The table below lists the formation energy, lattice parameter a and density of 8 crystals with the half-Heusler structure, as calculated with MACE-MPA-0 in MACE. The mean atomic mass in the table is not a result of the calculations but follows directly from the chemical formula.

```
crystal  formation energy (eV/atom)  mean atomic mass (u)  a (Å)  density (g/cm³)
KLiO                         -1.127                    21  5.902              2.0
ScRhTe                       -1.064                    92  6.296              7.3
ZrCoAs                       -0.820                    75  5.841              7.5
ZrCoSb                       -0.706                    91  6.087              8.0
MgAuSn                       -0.441                   113  6.512              8.2
ZrCoBi                       -0.415                   120  6.211             10.0
TiFeSn                       -0.130                    74  6.005              6.8
PdMoSi                        0.120                    77  5.817              7.8
```

The density ranges from 2.0 g/cm³ for KLiO to 10.0 g/cm³ for ZrCoBi. A tendency can be seen for the mean atomic mass to be higher in those crystals whose density is higher. PdMoSi and ScRhTe illustrate that the relation is not strict: PdMoSi has the higher density of the two (7.8 g/cm³ against 7.3 g/cm³), yet the lower mean atomic mass (77 u against 92 u). For ScRhTe, the volume per atom is 20.80 Å³, while for PdMoSi it is 16.41 Å³. This difference accounts for the lower density of ScRhTe, despite its heavier atoms. For ZrCoAs 7.5 g/cm³, ZrCoSb 8.0 g/cm³, ZrCoBi 10.0 g/cm³, which differ only by one element moving down a group of the periodic table, the density is larger at each successive step.